Crystals of space group Cmcm: density, density of states near the Fermi level and mean nearest-neighbour distance

Calculated values (PBEsol, SIESTA) of the density, density of states near the Fermi level and mean nearest-neighbour distance are tabulated for 9 crystals of space group Cmcm. Mean atomic masses are taken from the formulas, not from the calculations.

| crystal | density (g/cm³) | DOS within 0.2 eV of the Fermi level (states/eV per atom) | mean nearest-neighbour distance (Å) | mean atomic mass (u) |
|---|---|---|---|---|
| CrB | 6.38 | 0.67 | 1.9597 | 31.4 |
| HfNi | 12.59 | 0.63 | 2.6094 | 118.6 |
| MgMoO3 | 5.67 | 0.61 | 2.0418 | 33.7 |
| SrNiO2 | 5.39 | 0.42 | 2.0233 | 44.6 |
| Cu2Pt | 14.03 | 0.30 | 2.5826 | 107.4 |
| AgAu2Sn | 13.66 | 0.30 | 2.8724 | 155.1 |
| AlCu2 | 6.94 | 0.29 | 2.5366 | 51.4 |
| Cu2AuSn | 11.76 | 0.27 | 2.6891 | 110.7 |
| AgAuO2 | 9.66 | 0.19 | 2.1315 | 84.2 |

The largest mean nearest-neighbour distance in the table is found for AgAu2Sn (2.8724 Å), the smallest for CrB (1.9597 Å). The mean atomic mass and the mean nearest-neighbour distance tend to increase together. HfNi and Cu2AuSn run against this. HfNi has the higher mean atomic mass (118.6 u against 110.7 u), but its mean nearest-neighbour distance, 2.6094 Å, is smaller than the 2.6891 Å of Cu2AuSn.